We calculated the Fermi velocity and density of states near the Fermi level of 16 crystals of space group I4/mmm with PBE as implemented in CP2K, and the table that follows reports the values obtained. The geometries entering the calculations had been obtained earlier by relaxation with PBEsol. The mean atomic mass listed for each crystal follows from its formula alone and does not come from the calculations.

```json
[
  {"crystal": "Hf2Cd", "mean Fermi velocity (×10⁵ m/s)": 3.636, "mean atomic mass (u)": 156.46, "DOS within 0.2 eV of the Fermi level (states/eV per atom)": 0.647},
  {"crystal": "LuC2", "mean Fermi velocity (×10⁵ m/s)": 10.291, "mean atomic mass (u)": 66.33, "DOS within 0.2 eV of the Fermi level (states/eV per atom)": 0.228},
  {"crystal": "RhIr3", "mean Fermi velocity (×10⁵ m/s)": 5.671, "mean atomic mass (u)": 169.89, "DOS within 0.2 eV of the Fermi level (states/eV per atom)": 0.980},
  {"crystal": "AlIn3", "mean Fermi velocity (×10⁵ m/s)": 12.352, "mean atomic mass (u)": 92.86, "DOS within 0.2 eV of the Fermi level (states/eV per atom)": 0.403},
  {"crystal": "NbAl2", "mean Fermi velocity (×10⁵ m/s)": 4.537, "mean atomic mass (u)": 48.96, "DOS within 0.2 eV of the Fermi level (states/eV per atom)": 0.711},
  {"crystal": "CrNi3", "mean Fermi velocity (×10⁵ m/s)": 2.166, "mean atomic mass (u)": 57.02, "DOS within 0.2 eV of the Fermi level (states/eV per atom)": 1.112},
  {"crystal": "YC2", "mean Fermi velocity (×10⁵ m/s)": 9.621, "mean atomic mass (u)": 37.64, "DOS within 0.2 eV of the Fermi level (states/eV per atom)": 0.250},
  {"crystal": "WMo2", "mean Fermi velocity (×10⁵ m/s)": 7.274, "mean atomic mass (u)": 125.25, "DOS within 0.2 eV of the Fermi level (states/eV per atom)": 0.557},
  {"crystal": "Ta2V", "mean Fermi velocity (×10⁵ m/s)": 4.130, "mean atomic mass (u)": 137.61, "DOS within 0.2 eV of the Fermi level (states/eV per atom)": 1.461},
  {"crystal": "Hf2Ag", "mean Fermi velocity (×10⁵ m/s)": 4.658, "mean atomic mass (u)": 154.95, "DOS within 0.2 eV of the Fermi level (states/eV per atom)": 0.411},
  {"crystal": "Li3Al", "mean Fermi velocity (×10⁵ m/s)": 6.763, "mean atomic mass (u)": 11.95, "DOS within 0.2 eV of the Fermi level (states/eV per atom)": 0.391},
  {"crystal": "Ti2Ag", "mean Fermi velocity (×10⁵ m/s)": 3.127, "mean atomic mass (u)": 67.87, "DOS within 0.2 eV of the Fermi level (states/eV per atom)": 0.766},
  {"crystal": "Ti3Al", "mean Fermi velocity (×10⁵ m/s)": 2.169, "mean atomic mass (u)": 42.65, "DOS within 0.2 eV of the Fermi level (states/eV per atom)": 1.036},
  {"crystal": "NbSi2", "mean Fermi velocity (×10⁵ m/s)": 6.828, "mean atomic mass (u)": 49.69, "DOS within 0.2 eV of the Fermi level (states/eV per atom)": 0.309},
  {"crystal": "VIr3", "mean Fermi velocity (×10⁵ m/s)": 4.228, "mean atomic mass (u)": 156.90, "DOS within 0.2 eV of the Fermi level (states/eV per atom)": 0.735},
  {"crystal": "Cr2Tl", "mean Fermi velocity (×10⁵ m/s)": 2.988, "mean atomic mass (u)": 102.79, "DOS within 0.2 eV of the Fermi level (states/eV per atom)": 0.919}
]
```

Crystals with a higher density of states near the Fermi level tend to have a lower Fermi velocity, although the trend is not strict. One pair that departs from this trend is RhIr3 and Hf2Cd. Although the density of states near the Fermi level of RhIr3 is higher (0.980 states/eV per atom compared with 0.647 states/eV per atom), its Fermi velocity of 5.671 ×10⁵ m/s is higher than the 3.636 ×10⁵ m/s found for Hf2Cd.

The same kind of deviation also occurs for Ta2V relative to Cr2Tl, where a higher density of states near the Fermi level (1.461 states/eV per atom versus 0.919 states/eV per atom) is accompanied by a Fermi velocity that is higher (4.130 ×10⁵ m/s versus 2.988 ×10⁵ m/s). With density of states near the Fermi level values of 0.403 states/eV per atom and 0.411 states/eV per atom, AlIn3 and Hf2Ag are nearly equal in this respect, while their Fermi velocity values, 12.352 ×10⁵ m/s and 4.658 ×10⁵ m/s, are clearly apart. At the upper end of the density of states near the Fermi level values stands Ta2V with 1.461 states/eV per atom, and at the lower end stands LuC2 with 0.228 states/eV per atom.